Below you'll find 14 crystals that contain cadmium with their minimum direct gaps. These are calculated values. The method was LDA, run in GPAW. The geometries come from an earlier relaxation with rev-vdW-DF2. That is not the method behind the values here. Mean atomic mass needs no calculation here. The formula alone gives it.

```
crystal             mean atomic mass (u)  minimum direct gap (eV)
CdMoTeO6 (P-42_1m)                    48                    3.088
CdSnO2 (Cmc2_1)                       66                    1.246
CdSnO2 (Cm)                           66                    1.433
CdPbBr4 (P2/m)                       107                    2.890
CdGe2I6 (P-3m1)                      113                    1.941
Mg2CdSn5O8 (Pm)                       55                    1.058
Sc4CdTe7 (P-3m1)                      99                    0.992
BeCdH2F2 (Cmmm)                       27                    2.974
CdSnF4 (R-3m)                         51                    3.119
ZnCdBr4 (P2/m)                        83                    2.655
CdPbO2 (C2/m)                         88                    1.444
CdGeO2 (Pnma)                         54                    1.946
MgCdGe2O4 (P4mm)                      43                    0.914
Mg2CdPbO4 (P4mm)                      54                    0.970
```

Mean atomic mass and minimum direct gap don't seem to be related here in any clear way. The minimum direct gap of CdSnF4 is the largest here, 3.119 eV. The minimum direct gap of MgCdGe2O4 is the smallest, 0.914 eV.